Maximum atomic spin moment and mean nearest-neighbour distance in a set of single layers

Here I have collected maximum atomic spin moment and mean nearest-neighbour distance for 6 single layers. All values were calculated with PBEsol, using VASP.

| crystal | max. spin moment of an atom (μB) | mean nearest-neighbour distance (Å) |
|---|---|---|
| FeNiBr4 | 3.493 | 2.522 |
| Cr2BrClO2 | 2.835 | 2.103 |
| NiCuBr4 | 1.309 | 2.493 |
| V2Se3S | 0.822 | 2.398 |
| CoO2 | 0.763 | 1.853 |
| CoNiO4 | 0.762 | 1.854 |

Of all entries, FeNiBr4 shows the largest mean nearest-neighbour distance (2.522 Å) and CoO2 the smallest (1.853 Å). Crystals with a larger mean nearest-neighbour distance tend to have a larger maximum atomic spin moment as well, though not in every case. Compare NiCuBr4 and Cr2BrClO2: mean nearest-neighbour distance 2.493 Å and 2.103 Å, maximum atomic spin moment 1.309 μB and 2.835 μB. Here the crystal with the larger mean nearest-neighbour distance has the smaller maximum atomic spin moment, against the trend.